# A look at density and volume per atom in crystals that contain nickel

What follows are the calculated density and volume per atom of 20 crystals that contain nickel. The method was PBE, and the program was CP2K. The calculations did not produce the mean atomic mass. It follows from the formula of each crystal.

```
crystal,structure,density (g/cm³),volume per atom (Å³),mean atomic mass (u)
NiW2,fluorite,14.771,16.0,142.12
NiIr3Si2Ge2,Pm,11.712,14.8,104.60
NiHgPb4,I422,11.353,26.5,181.35
Ni3Pd2PtSiGe2,Pm,10.086,13.9,84.15
NiPtSiGe,Pmn2_1,9.979,14.7,88.62
Nb2NiPtSi2,P2_1/m,9.421,14.6,82.63
CoNi2AuGe4,Pm,9.218,14.9,82.98
Ni3Si,Cu3Au type,7.814,10.8,51.04
Ni3PtSi4,Pm,7.704,13.0,60.44
NiPdSiGe,Pm,7.587,14.5,66.46
In2NiSn,Heusler,7.527,22.5,101.76
VNiSi2Ge2,F222,6.175,13.9,51.84
LaNiSi,I4_1md,6.035,20.7,75.23
CaNi2As2,I4/mmm,6.001,17.0,61.46
NiMoSi4,R-3m,5.055,14.6,44.50
Co2NiSi6,I4/mmm,4.918,12.9,38.34
Co2Ni3Si10,I4/mmm,4.885,13.0,38.32
CoNi3Si8,R-3m,4.810,13.2,38.31
NiS2,Pa-3,4.594,14.8,40.94
LiNiIO6,P312,4.517,11.8,32.06
```

Of all the crystals here, NiHgPb4 has the largest volume per atom, at 26.5 Å³. Ni3Si has the smallest, at 10.8 Å³. There is a clear tendency here. The volume per atom is usually larger when the mean atomic mass is higher.

Ni3Pd2PtSiGe2 and NiS2 go against this tendency. Ni3Pd2PtSiGe2 has the higher mean atomic mass, 84.15 u against 40.94 u. Yet its volume per atom is smaller, 13.9 Å³ against 14.8 Å³. NiPtSiGe and CaNi2As2 likewise do not fit. The mean atomic mass of NiPtSiGe (88.62 u) is higher than that of CaNi2As2 (61.46 u). The volume per atom of NiPtSiGe (14.7 Å³) is nevertheless smaller than that of CaNi2As2 (17.0 Å³). The mean volume per atom comes to 14.2 Å³ for the 13 crystals that contain silicon. It comes to 17.6 Å³ for all the others.